The table below gives the change in volume per atom and distance to the site's neighbours of 12 point defects in crystals that contain antimony, as calculated with PBEsol in the unnamed plane-wave code.

| crystal | crystal structure | defect | change in volume (%) | mean distance to neighbours (Å) |
|---|---|---|---|---|
| InSb | wurtzite | Si-doped, cell of 36 atoms | −1.93 | 2.59 |
| Ga8In2Sb5As5 | Cm | Al-doped, cell of 40 atoms | 0.12 | 2.60 |
| AlIn4Sb5 | Cm | Si-doped, cell of 30 atoms | −1.00 | 2.64 |
| GaIn4SbP4 | R3m | Se-doped, cell of 30 atoms | 1.71 | 2.68 |
| MnCrSb2 | Pnnm | 25% V | 1.02 | 2.72 |
| ZnGeSb2 | I-42d | Cd-doped, cell of 32 atoms | 1.30 | 2.74 |
| Ge2BiSbTe5 | Cm | P-doped, cell of 36 atoms | −1.66 | 2.74 |
| Al3Ga4Sb7 | R3m | Mg-doped, cell of 42 atoms | 0.66 | 2.75 |
| La2Zn2SbAsO2 | P4mm | 25% Ga | 1.32 | 2.81 |
| Ca4In4SbAs3 | R3m | Si-doped, cell of 48 atoms | −0.79 | 2.94 |
| Pa3Sb4 | I-43d | 8.33% Zr | −0.91 | 3.06 |
| Mg6CuSb | Amm2 | 8.33% In | −0.10 | 3.10 |

No clear tendency is found when the distance to the site's neighbours is compared with the change in volume per atom in this set. Of all crystals listed, Se-doped GaIn4SbP4 has the largest change in volume per atom, at 1.71 %, and Si-doped InSb the smallest, at −1.93 %. The 3 crystals that contain gallium have a mean change in volume per atom of 0.83 %, and the others one of −0.31 %.